The table below collects the minimum direct gap and volume per atom of 9 crystals with the rock-salt structure, all of which were calculated at the PBEsol+D3(BJ) level with GPAW.

```
crystal  minimum direct gap (eV)  volume per atom (Å³)
BeO                          8.7                   5.9
LiF                          9.1                   8.0
AlN                          5.8                   8.2
MgO                          4.9                   9.1
GaN                          2.8                   9.4
SrO                          3.3                  16.5
KF                           6.4                  17.8
CaTe                         2.4                  29.7
BaS                          2.0                  30.9
```

In most of these crystals a larger minimum direct gap is matched by a smaller volume per atom, although this holds as a tendency rather than a rule. A counterexample is provided by KF, whose minimum direct gap is larger than that of MgO (6.4 eV against 4.9 eV) while its volume per atom is larger (17.8 Å³ against 9.1 Å³). The largest volume per atom in the set belongs to BaS (30.9 Å³), and the smallest to BeO (5.9 Å³).